Calculated density of states near the Fermi level and defect formation energy across point defects in crystals that contain arsenic

Here we compare 8 point defects in crystals that contain arsenic by their density of states near the Fermi level and defect formation energy. Every value comes from a PBEsol calculation in GPAW.

| crystal | crystal structure | defect | DOS within 0.4 eV of the Fermi level (states/eV per atom) | defect formation energy (eV) |
|---|---|---|---|---|
| Ga3Sb2As | P3m1 | Ga interstitial, cell of 25 atoms | 0.131 | 1.546 |
| B2AsN | Pm | N-on-As antisite (site 1 of 3), cell of 24 atoms | 0.165 | −2.349 |
| Sr2AsH | P4/mmm | Sr vacancy, cell of 31 atoms | 0.192 | 2.723 |
| TaSiAs | P4/nmm | B interstitial, +1% biaxial strain in the (001) plane, cell of 25 atoms | 0.248 | 2.610 |
| NbSiAs | P4/nmm | As vacancy, cell of 23 atoms | 0.325 | 2.915 |
| TiCu4As2P2 | P4/mmm | P vacancy (8-fold site), cell of 35 atoms | 0.437 | 0.221 |
| BaPtAs | P2_13 | As-on-Pt antisite, cell of 24 atoms | 0.465 | 1.269 |
| BaNiRuAs2 | I-4m2 | Ba vacancy, cell of 24 atoms | 0.655 | 2.269 |

Knowing the defect formation energy of a crystal here tells us little about its density of states near the Fermi level. No crystal here has a density of states near the Fermi level above that of the Ba vacancy in BaNiRuAs2, 0.655 states/eV per atom, and none falls below that of the Ga interstitial in Ga3Sb2As, 0.131 states/eV per atom. All defects here carry no charge, and their energies assume that atoms are exchanged with the pure elements.